## Computed values of minimum optical phonon frequency, Young's modulus and transverse speed of sound in crystals of four elements

The table lists minimum optical phonon frequency, Young's modulus and transverse speed of sound for 7 crystals of four elements. All values were calculated with SevenNet-0+D3(BJ) in SevenNet 0.13.0.

| crystal | structure | min. optical phonon at Γ (cm⁻¹) | Young's modulus (GPa) | transverse speed of sound (km/s) |
|---|---|---|---|---|
| KScSn2O6 | Amm2 | 37.9 | 146.2 | 3.311 |
| Ba2ScNbO6 | Fm-3m | 89.7 | 213.8 | 3.783 |
| Na3AlSiSe | Ima2 | 66.2 | 26.1 | 2.038 |
| KLiTa2O6 | Pmm2 | 73.3 | 211.1 | 3.531 |
| Hf2GeSnO8 | Cmm2 | 100.0 | 244.1 | 3.441 |
| NbAlPb2O6 | Pmm2 | 38.4 | 173.0 | 2.838 |
| Y4HfGe3O14 | R-3m | 32.4 | 236.6 | 3.816 |

As a rule, the transverse speed of sound is higher in crystals whose Young's modulus is higher. Compare Hf2GeSnO8 with Ba2ScNbO6. The Young's modulus is 244.1 GPa for Hf2GeSnO8 and 213.8 GPa for Ba2ScNbO6, so it is higher for Hf2GeSnO8. The transverse speed of sound is 3.441 km/s for Hf2GeSnO8 and 3.783 km/s for Ba2ScNbO6, which is lower for Hf2GeSnO8. The transverse speed of sound is highest for Y4HfGe3O14 (3.816 km/s) and lowest for Na3AlSiSe (2.038 km/s).